Calculated mean nearest-neighbour distance and band gap of films with (110) faces

Using VASP 6.6.1 with r2SCAN, we computed the mean nearest-neighbour distance and band gap for a set of 9 films with (110) faces, listed in the table that follows.

| crystal | crystal structure | film | mean nearest-neighbour distance (Å) | band gap (eV) |
|---|---|---|---|---|
| YHg(110) | CsCl type | 10.4 Å | 3.17 | 0.00 |
| CdAg(110) | CsCl type | 14.1 Å | 2.91 | 0.00 |
| BP(110) | zinc blende | 16.0 Å | 1.94 | 0.63 |
| PbSe(110) | rock salt | 13.2 Å | 2.88 | 1.21 |
| GaP(110) | zinc blende | 11.5 Å | 2.34 | 1.39 |
| Ga2GeS(110) | I-42d | 4.0 Å | 2.36 | 1.74 |
| Cs2PtBr6(110) | Fm-3m | 3.8 Å | 2.74 | 2.09 |
| SiO2(110) | rutile | 8.9 Å | 1.73 | 4.39 |
| BaWO4(110) | I4_1/amd | 11.3 Å | 1.93 | 4.68 |

Crystals with a larger mean nearest-neighbour distance mostly have a smaller band gap, though the trend is not strict. An exception to this trend shows up with Cs2PtBr6(110) and BP(110). Although Cs2PtBr6(110) has the larger mean nearest-neighbour distance of the two (2.74 Å against 1.94 Å), its band gap is larger, at 2.09 eV against 0.63 eV.